For 10 crystals that contain cobalt we tabulate the mean nearest-neighbour distance and maximum atomic spin moment. These are computed results, obtained with PBEsol using the unnamed plane-wave code. Bear in mind that the mean atomic mass is a property of the formula alone and not an output of the calculations.

| crystal | mean nearest-neighbour distance (Å) | mean atomic mass (u) | max. spin moment of an atom (μB) |
|---|---|---|---|
| FeCoPt6 (P4mm) | 2.70 | 161 | 3.21 |
| CoCuAg2 (P4/mmm) | 2.69 | 85 | 1.77 |
| CoAgSn (I4/mmm) | 2.60 | 95 | 0.51 |
| Co3NiCu8Ag4 (P3m1) | 2.52 | 73 | 1.66 |
| Co3IrRu2 (P-3m1) | 2.51 | 95 | 1.74 |
| VCo (CsCl type) | 2.48 | 55 | 1.21 |
| Co3Ir (P-6m2) | 2.47 | 92 | 1.72 |
| Co4Ru (C2/m) | 2.44 | 67 | 1.43 |
| CoCu3 (Cmcm) | 2.44 | 62 | 1.55 |
| CoO (P4_2/mmc) | 1.85 | 37 | 0.41 |

For the maximum atomic spin moment, the extremes are FeCoPt6 (3.21 μB) and CoO (0.41 μB), the former being the largest and the latter the smallest. As a general trend, a crystal with a higher mean atomic mass tends to have a larger maximum atomic spin moment too. One case running against this is CoAgSn, whose mean atomic mass (95 u) exceeds that of Co3NiCu8Ag4 (73 u) while its maximum atomic spin moment (0.51 μB) is smaller than that of Co3NiCu8Ag4 (1.66 μB).